# Young's modulus, mean nearest-neighbour distance and elastic constant C33 for a set of crystals of space group I-4m2

For 13 crystals of space group I-4m2, the Young's modulus, mean nearest-neighbour distance and elastic constant C33 given here were calculated with SevenNet-0+D3(BJ), using SevenNet.

| crystal | Young's modulus (GPa) | mean nearest-neighbour distance (Å) | C33 (GPa) |
|---|---|---|---|
| In3As2P | 58 | 2.60 | 76.9 |
| Al3As2P | 87 | 2.41 | 114.9 |
| Lu2AsPO8 | 166 | 1.73 | 341.0 |
| ScTaGe2O8 | 212 | 1.81 | 416.5 |
| ScTaSi2O8 | 255 | 1.71 | 439.1 |
| CdHg4S5 | 23 | 2.56 | 58.9 |
| ZrHfGe2O8 | 214 | 1.82 | 408.1 |
| Hf2SiSnO8 | 177 | 1.85 | 409.2 |
| ZrHfSe4 | 59 | 2.65 | 36.6 |
| ZrHfS4 | 79 | 2.52 | 49.6 |
| ScTaSiGeO8 | 230 | 1.76 | 425.3 |
| Be4CdSe5 | 68 | 2.27 | 99.1 |
| ZrHfO4 | 120 | 2.08 | 213.5 |

With 255 GPa, ScTaSi2O8 shows the highest Young's modulus of the set, while CdHg4S5, with 23 GPa, shows the lowest. For most pairs of crystals in the table, the one with the higher Young's modulus also has the higher elastic constant C33. One departure from this pattern concerns ZrHfSe4 and CdHg4S5. The Young's modulus of ZrHfSe4 is higher (59 GPa against 23 GPa), while its elastic constant C33 is lower (36.6 GPa against 58.9 GPa). ZrHfS4 is a further exception when compared with In3As2P. Its Young's modulus is higher (79 GPa, compared with 58 GPa for In3As2P), whereas its elastic constant C33 is lower (49.6 GPa, compared with 76.9 GPa).